### Table of crystals of space group P-4m2 with computed longitudinal speed of sound and elastic constant C11

The table below lists longitudinal speed of sound and elastic constant C11 for 18 crystals of space group P-4m2, all calculated with PBEsol in the unnamed code.

```
crystal        longitudinal speed of sound (km/s)  C11 (GPa)
Al3CuP2S2                                     7.0      155.9
TaNbC2                                        6.1      333.5
Al3CuP2Se2                                    5.9      138.8
Pt2WMo5                                       5.5      544.5
TiAl2W5                                       5.5      488.4
Al3CuP2Te2                                    5.3      124.1
Ti2Al2Cu2PtRh                                 5.3      276.2
Ti2Al2Cu2PdPt                                 5.2      269.5
Zr2AlSb3                                      5.2      176.8
TaW7                                          5.0      603.0
La2O3                                         5.0      168.8
Ga3CuP2Te2                                    4.7      124.2
Ga3CuAs2Se2                                   4.6      121.9
LiGa3As2Se2                                   4.2      109.2
Zn2TeSe                                       4.0       98.3
InCuSe2                                       4.0      101.3
Ge3Pb                                         3.6       88.4
InAgSe2                                       3.6       77.9
```

As a rule, crystals with a higher longitudinal speed of sound here also have a higher elastic constant C11, though not every pair follows it. The tendency does not hold for Al3CuP2S2 compared with TaW7. Although the longitudinal speed of sound of Al3CuP2S2 is higher, at 7.0 km/s against 5.0 km/s, its elastic constant C11 of 155.9 GPa is lower than the 603.0 GPa of TaW7. Look at Al3CuP2S2 7.0 km/s, Al3CuP2Se2 5.9 km/s, Al3CuP2Te2 5.3 km/s: a single element moves down its group, and the longitudinal speed of sound goes down every time. A mean longitudinal speed of sound of 5.6 km/s holds for the 7 crystals that contain aluminium, while the rest average 4.6 km/s.